Computed minimum direct gap and electron affinity for films that contain gallium

The table lists 8 films that contain gallium with their minimum direct gap and electron affinity. All values come from r2SCAN calculations run in GPAW. The atoms were not relaxed in these runs. That step had been done before, with PBEsol.

| crystal | crystal structure | film | minimum direct gap (eV) | electron affinity (eV) |
|---|---|---|---|---|
| ZnGaPS(11-20) | R3m | 7.6 Å | 2.720 | 3.662 |
| Al2GaAs3(010) | Imm2 | 18.1 Å | 1.930 | 4.188 |
| GaAs(110) | zinc blende | 8.0 Å | 1.669 | 3.957 |
| Ga4InAs2P3(010) | Cm | 7.9 Å | 1.651 | 4.001 |
| GaIn2As3(100) | I-4m2 | 6.3 Å | 1.038 | 4.592 |
| Ga2InAs2P(11-20) | P3m1 | 6.1 Å | 0.906 | 4.728 |
| AlGa2AsP2(11-20) | P3m1 | 5.9 Å | 0.771 | 5.019 |
| Ga4InAs5(100) | I-4 | 4.6 Å | 0.695 | 4.247 |

Put the minimum direct gap next to the electron affinity. Where the minimum direct gap is larger, the electron affinity is mostly smaller. Ga2InAs2P(11-20) and Ga4InAs5(100) break the pattern. The minimum direct gap of Ga2InAs2P(11-20) is larger: 0.906 eV against 0.695 eV. But its electron affinity is larger: 4.728 eV against 4.247 eV. ZnGaPS(11-20) has the largest minimum direct gap here, 2.720 eV. Ga4InAs5(100) has the smallest, 0.695 eV. 4 of the crystals contain indium. Their average minimum direct gap comes to 1.073 eV. The other crystals average 1.772 eV.